A computational survey of change in volume per atom and distance to the site's neighbours in point defects in crystals that contain tin

Calculated values of the change in volume per atom and distance to the site's neighbours are presented for 14 point defects in crystals that contain tin. The calculations were carried out with VASP 6.6.1 at the r2SCAN level.

```
crystal	crystal structure	defect	change in volume (%)	mean distance to neighbours (Å)
Ba2TiSnO6	Fm-3m	16.7% P	13.4	2.43
SiSn	Pmma	25% Sb	8.1	2.80
Cu2ZnSnS4	I-42m	25% Mn	4.2	2.40
SnO2	P4_2/mnm	Ta-doped, cell of 24 atoms	1.1	2.02
SnC	P6_3mc	B-doped, cell of 32 atoms	0.9	2.21
CdSnB4	Pmmm	25% As	0.5	2.75
Si4Ge7Sn	P3m1	Al-doped, cell of 36 atoms	0.4	2.54
Si5Ge4Sn3	P3m1	As-doped, cell of 36 atoms	0.2	2.51
Au5Sn	R32	Cd-doped, cell of 24 atoms	-0.5	2.94
Li2CuSn	F-43m	12.5% Ni	-0.7	2.67
Sn	diamond	Ga-doped, cell of 32 atoms	-1.4	2.67
Sn2Pb5Se3S4	Imm2	25% P	-1.8	2.90
Si3Ge5Sn2	R3m	25% Ga	-2.6	2.45
Si3Ge4Sn	Cm	16.7% B	-5.0	2.16
```

No clear relationship between the distance to the site's neighbours and the change in volume per atom emerges from this table. Ba2TiSnO6 with 16.7% P and Si3Ge5Sn2 with 25% Ga have nearly the same distance to the site's neighbours (2.43 Å and 2.45 Å) but clearly different values of the change in volume per atom (13.4 % and -2.6 %). Cd-doped Au5Sn shows the largest distance to the site's neighbours of the set (2.94 Å). At the other end lies Ta-doped SnO2, with 2.02 Å.